### Computed maximum zone-centre phonon frequency without LO shift, volume per atom, density and band gap for crystals that contain caesium

Calculated values, PBEsol in VASP: maximum zone-centre phonon frequency without LO shift, volume per atom, density and band gap for 10 crystals that contain caesium, one row per crystal.

```
crystal            max. phonon at Γ, no LO shift (cm⁻¹)  volume per atom (Å³)  density (g/cm³)  band gap (eV)
Cs3AuS (P6_3/mmc)                                   227                  48.8             4.27            1.8
Cs2YInBr6 (Fm-3m)                                   187                  39.9             3.95            2.6
CsAuTe (Pmma)                                       201                  38.5             6.58            1.1
CsRbCl2 (P-3m1)                                     145                  37.9             3.17            4.9
Cs2NaYBr6 (Fm-3m)                                   201                  35.4             4.02            4.2
CsAlS2 (Fd-3m)                                      509                  32.3             2.88            1.9
Cs2PtC2 (P-3m1)                                    1797                  28.2             5.71            1.1
Cs2PtS2 (Immm)                                      346                  28.0             6.24            1.1
Cs2BrClO6 (Cm)                                      914                  19.5             4.07            4.0
Cs2NaFeF6 (Fm-3m)                                   477                  16.4             4.66            1.5
```

Where the density is higher, the band gap is usually smaller. The rule is not strict. I note Cs2NaYBr6 as an exception. Against CsAlS2, it has the higher density (4.02 g/cm³ against 2.88 g/cm³), while its band gap is larger (4.2 eV against 1.9 eV). I get the lowest density for CsAlS2 (2.88 g/cm³) and the highest density for CsAuTe (6.58 g/cm³). Cs2YInBr6 and Cs2NaYBr6 have nearly the same density (3.95 g/cm³ and 4.02 g/cm³), but clearly different band gaps (2.6 eV and 4.2 eV). Not all of these crystals are known to be makeable. Calculations like these cannot settle that, and some exist only on paper.